### Crystals that contain magnesium: longitudinal speed of sound and elastic constant C12

All values in the table are calculated. They cover the longitudinal speed of sound and elastic constant C12 of 9 crystals that contain magnesium and come from SevenNet-l3i5+D3(BJ) runs in SevenNet 0.13.0. Whether each of these crystals can actually be made is not something these calculations show. Some exist only on paper.

```
crystal     structure  longitudinal speed of sound (km/s)  C12 (GPa)
MgTi2NiO6          R3                                7.78        155
CaMg2N2         P-3m1                                8.47         75
Mg2GeO4         P-3m1                                7.14         71
Li2MgSb2O7     I4/mmm                                6.54         69
Mg3Sb2          P-3m1                                4.02         44
MgZn5O6            R3                                6.00        117
Mg2HfTiO6          R3                                6.77        139
Mg2TiSiO6          R3                                9.02        163
MgHgSe2        P6_3mc                                3.32         41
```

- The elastic constant C12 ranges from 41 GPa for MgHgSe2 to 163 GPa for Mg2TiSiO6.
- The elastic constant C12 generally follows the longitudinal speed of sound: where one is higher, the other is usually higher.
- The tendency does not hold for CaMg2N2 against Mg2HfTiO6: the longitudinal speed of sound is higher for CaMg2N2 (8.47 km/s against 6.77 km/s), whereas its elastic constant C12 is lower (75 GPa against 139 GPa).
- Likewise, Mg2GeO4 has a higher longitudinal speed of sound than MgZn5O6 (7.14 km/s and 6.00 km/s respectively), although the elastic constant C12 of Mg2GeO4, 71 GPa, is lower than that of MgZn5O6, 117 GPa.
- The 3 crystals that contain titanium have a mean elastic constant C12 of 152 GPa, against 70 GPa for the rest.